The table below lists 8 films with (001) faces that contain oxygen together with their surface energy and band gap, all of which were calculated with r2SCAN in VASP.

<table>
<tr><th>crystal</th><th>crystal structure</th><th>film</th><th>surface energy (J/m²)</th><th>band gap (eV)</th></tr>
<tr><td>CsO2(001)</td><td>I4/mmm</td><td>10.7 Å</td><td>0.139</td><td>0.0</td></tr>
<tr><td>CsReO4(001)</td><td>I4_1/amd</td><td>11.0 Å</td><td>0.146</td><td>4.5</td></tr>
<tr><td>CaSO4(001)</td><td>Cmcm</td><td>14.0 Å</td><td>0.433</td><td>6.4</td></tr>
<tr><td>MgGeO2(001)</td><td>Pnma</td><td>5.0 Å</td><td>0.492</td><td>3.3</td></tr>
<tr><td>MgO(001)</td><td>rock salt</td><td>12.5 Å</td><td>1.103</td><td>4.3</td></tr>
<tr><td>SbO2(001)</td><td>C2/c</td><td>11.7 Å</td><td>1.788</td><td>0.0</td></tr>
<tr><td>HfO2(001)</td><td>P4_2/mnm</td><td>9.6 Å</td><td>2.021</td><td>4.5</td></tr>
<tr><td>Nb4O5(001)</td><td>P4_2/nmc</td><td>4.8 Å</td><td>2.201</td><td>0.0</td></tr>
</table>

For this set of crystals, the surface energy and the band gap vary largely independently of one another. Nb4O5(001) stands out with a surface energy of 2.201 J/m², the highest in the table, while the surface energy of CsO2(001), at 0.139 J/m², is the lowest.